# Worked example with point defects in crystals that contain barium: distance to the site's neighbours and change in volume per atom

Below you will find 16 point defects in crystals that contain barium. Their distance to the site's neighbours and change in volume per atom were calculated with SevenNet-l3i5+D3(BJ), and SevenNet was the program used.

| crystal | crystal structure | defect | mean distance to neighbours (Å) | change in volume (%) |
|---|---|---|---|---|
| Ba3BiN | P6_3/mmc | 16.7% Al | 3.955 | 0.519 |
| BaIF | P4/nmm | Br-doped, cell of 24 atoms | 3.942 | -1.234 |
| Ba2I2O | Ibam | 25% Se | 3.740 | -2.474 |
| BaBrF | P4/nmm | Se-doped, cell of 24 atoms | 3.508 | 0.259 |
| BaTiO3 | Amm2 | Cs-doped, cell of 40 atoms | 2.937 | 1.669 |
| BaSr2Hf3O9 | P4/mmm | P-doped, cell of 30 atoms | 2.428 | 4.371 |
| BaLi2MgAsPO8 | P3 | 16.7% Hg | 2.395 | 4.264 |
| BaGa4Se7 | Pc | S-doped, cell of 24 atoms | 2.361 | -1.361 |
| BaSr3F8 | C2/m | 16.7% Sc | 2.345 | -4.788 |
| Ba2ScTaO6 | Amm2 | 8.33% P | 2.336 | 5.800 |
| BaCrO2 | P4/mmm | In-doped, cell of 32 atoms | 2.263 | 1.062 |
| Ba2TiSnO6 | Fm-3m | Bi-doped, cell of 40 atoms | 2.138 | 3.989 |
| Ba2SrHf3O9 | Cmmm | N-doped, cell of 30 atoms | 2.093 | 0.679 |
| Ba2ZrSnO6 | P4/mmm | Sb-doped, cell of 40 atoms | 2.035 | 0.152 |
| Ba2ScNbO6 | Fm-3m | Ti-doped, cell of 40 atoms | 2.007 | -0.931 |
| BaAl2Si2O8 | P-3 | Ge-doped, cell of 39 atoms | 1.751 | 1.144 |

It is worth checking whether change in volume per atom and distance to the site's neighbours are related. For these crystals, no clear link can be seen. Among these crystals, Ba3BiN with 16.7% Al has the largest distance to the site's neighbours (3.955 Å). The smallest value, 1.751 Å, is found for Ge-doped BaAl2Si2O8. On average, the distance to the site's neighbours is 2.375 Å for the 11 crystals that contain oxygen and 3.222 Å for the remaining ones.